For each of 8 point defects in crystals that contain silicon, the table shows the distance to the site's neighbours and maximum gap near the Fermi level. These figures were computed with r2SCAN, using the unnamed code.

| crystal | crystal structure | defect | mean distance to neighbours (Å) | max. gap near the Fermi level (eV) |
|---|---|---|---|---|
| Si | Cmcm | S-doped, cell of 60 atoms | 2.45 | 0.30 |
| Si5Ge7Sn2 | Imm2 | In-doped, cell of 28 atoms | 2.61 | 0.33 |
| Si5Ge7 | C2 | 10% Ga | 2.41 | 0.66 |
| SrSiO3 | cubic perovskite | S-doped, cell of 40 atoms | 2.26 | 2.98 |
| MgSiO3 | Cmcm | 25% Bi | 2.37 | 3.43 |
| SiO2 | rutile | 25% Na | 2.14 | 4.17 |
| Ca2SiO4 | I4/mmm | 5% Se | 2.31 | 4.51 |
| ZrSiO4 | I4_1/amd | 25% Sc | 2.23 | 5.20 |

The maximum gap near the Fermi level mostly runs against the distance to the site's neighbours. A larger distance to the site's neighbours usually comes with a smaller maximum gap near the Fermi level. Not every crystal fits. In-doped Si5Ge7Sn2 has the larger distance to the site's neighbours (2.61 Å, against 2.45 Å for S-doped Si) but the larger maximum gap near the Fermi level (0.33 eV, against 0.30 eV). Taken as a group, the 5 crystals that contain oxygen have a mean distance to the site's neighbours of 2.26 Å. The remaining crystals have a mean of 2.49 Å.